## Calculated defect formation energy, gap between filled and empty levels and maximum shift of a host atom for point defects in crystals that contain sulfur

Below are the defect formation energy, gap between filled and empty levels and maximum shift of a host atom of 19 point defects in crystals that contain sulfur, all computed with r2SCAN+D3(BJ) using VASP 6.6.1.

\begin{tabular}{lrrrrr}
\hline
crystal & crystal structure & defect & defect formation energy (eV) & gap between filled and empty levels (eV) & max. shift of a host atom (Å) \\
\hline
SbSI & Pnma & S vacancy, cell of 23 atoms & 1.59 & 1.728 & 0.5 \\
GaInS2 & P6\_3mc & In-on-Ga antisite, cell of 32 atoms & 0.06 & 1.518 & 0.2 \\
Al4Se3S & P3m1 & Se-on-S antisite, cell of 32 atoms & 0.40 & 1.462 & 0.0 \\
ZrHfS4 & P2/m & S interstitial, cell of 25 atoms & 1.35 & 1.390 & 1.1 \\
Sn4Se7S & Pm & S-on-Sn antisite (site 3 of 4), cell of 24 atoms & 2.77 & 0.950 & 0.2 \\
HfSnS4 & P3m1 & S vacancy (site 1 of 4), cell of 23 atoms & 2.13 & 0.849 & 0.6 \\
SnSeS & P3m1 & Se-on-S antisite (site 3 of 4), cell of 36 atoms & 0.17 & 0.793 & 0.0 \\
TiSnSeS3 & P3m1 & Se vacancy, cell of 23 atoms & 1.51 & 0.149 & 0.6 \\
W2Mo2SeS7 & P3m1 & S vacancy (site 2 of 7), cell of 35 atoms & 3.35 & 0.139 & 0.1 \\
Mo4Te3SeS4 & Cm & Te-on-Mo antisite (next to 4 S and 2 Te), cell of 24 atoms & 5.17 & 0.060 & 0.4 \\
MoSeS & P-3m1 & Mo interstitial, cell of 25 atoms & 1.78 & 0.000 & 0.0 \\
In2SeS & P-3m1 & In-on-S antisite, cell of 32 atoms & 3.42 & 0.000 & 0.2 \\
W2Mo2Se7S & P3m1 & S-on-W antisite (next to 3 S and 3 Se), cell of 36 atoms & 5.00 & 0.000 & 0.2 \\
Mo4Se5S3 & Cm & Se-on-Mo antisite (site 4 of 4), cell of 24 atoms & 5.91 & 0.000 & 0.2 \\
Ga3InTe2S2 & P3m1 & H interstitial, cell of 33 atoms & 1.23 & 0.000 & 0.6 \\
ZrSeS & P3m1 & S vacancy, cell of 26 atoms & 4.00 & 0.000 & 0.3 \\
WMoS4 & P-6m2 & Mo vacancy, cell of 23 atoms & 7.19 & 0.000 & 0.0 \\
WMo3Se4S4 & P3m1 & Mo vacancy (site 1 of 3), cell of 35 atoms & 6.08 & 0.000 & 0.2 \\
Mo2Se3S & P-6m2 & Se-on-Mo antisite (site 2 of 3), cell of 36 atoms & 5.50 & 0.000 & 0.3 \\
\hline
\end{tabular}

The highest defect formation energy belongs to the Mo vacancy in WMoS4 at 7.19 eV, the lowest defect formation energy to the In-on-Ga antisite in GaInS2 at 0.06 eV. Crystals with a larger gap between filled and empty levels mostly have a lower defect formation energy.

The S-on-Sn antisite in Sn4Se7S and the H interstitial in Ga3InTe2S2 are an exception. With 0.950 eV against 0.000 eV, the S-on-Sn antisite in Sn4Se7S has the larger gap between filled and empty levels, yet its defect formation energy of 2.77 eV is higher than the 1.23 eV of the H interstitial in Ga3InTe2S2. Likewise, the S vacancy in SbSI has a larger gap between filled and empty levels than the Se-on-S antisite in SnSeS (1.728 eV against 0.793 eV), yet its defect formation energy is higher, at 1.59 eV against 0.17 eV.

The defects are neutral, and their energies are for atoms exchanged with the pure elements.